Crystals of space group R32 compared by mean nearest-neighbour distance, density and lattice parameter c

For 9 crystals of space group R32, the mean nearest-neighbour distance, density and lattice parameter c given here were calculated with PW91, using SIESTA. The column giving the mean atomic mass follows from the formula and therefore carries no computational uncertainty.

```
crystal	mean nearest-neighbour distance (Å)	mean atomic mass (u)	density (g/cm³)	c (Å)
Sc2TiBiO6	2.0100	44.3	5.72	14.09
BaLa2TiO6	2.1216	55.9	5.09	16.30
Ba2Au3Sb3O8	2.3143	84.9	8.48	11.21
Au5Sn	2.9446	183.9	16.27	14.64
Au5Sb	2.9491	184.4	16.11	14.46
Mg5Au	3.0374	53.1	4.33	14.84
Mg5Ag	3.0742	38.2	3.03	15.03
Mg5In	3.1820	39.4	2.84	15.59
Mg5Pb	3.2147	54.8	3.77	15.84
```

A tendency can be seen for the mean nearest-neighbour distance to be smaller in those crystals whose density is higher. One departure from this pattern concerns Au5Sn and Sc2TiBiO6. The density of Au5Sn is higher (16.27 g/cm³ against 5.72 g/cm³), while its mean nearest-neighbour distance is larger (2.9446 Å against 2.0100 Å). The largest mean nearest-neighbour distance in the table belongs to Mg5Pb (3.2147 Å), the smallest to Sc2TiBiO6 (2.0100 Å).